The following table gives calculated effective electron mass and effective hole mass for 10 crystals of two elements. The calculations used r2SCAN and were carried out in the unnamed code.

```
crystal  structure  electron mass (mₑ)  hole mass (mₑ)
HfO2        Pca2_1                 2.0            1.96
Cu2O         Pn-3m                 0.9            0.42
PbCl2         Pnma                 0.8            1.91
CaF2      fluorite                 0.6            2.00
HfS2      P4_2/nmc                 0.5            0.44
HfSe2     P4_2/nmc                 0.5            0.32
ZnO         P6_3mc                 0.2            0.53
PbTe     rock salt                 0.2            0.12
ZnSe        P6_3mc                 0.1            0.30
CdSe      wurtzite                 0.1            0.28
```

In most rows, a larger effective electron mass is paired with a larger effective hole mass. Treat this as a tendency, not a rule. Cu2O and CaF2 go against this tendency. The effective electron mass of Cu2O (0.9 mₑ) is larger than that of CaF2 (0.6 mₑ), yet its effective hole mass (0.42 mₑ) is smaller than the effective hole mass of CaF2 (2.00 mₑ). Group the rows into the 3 crystals that contain oxygen and the rest. The first group has a mean effective electron mass of 1.0 mₑ, the second a mean of 0.4 mₑ.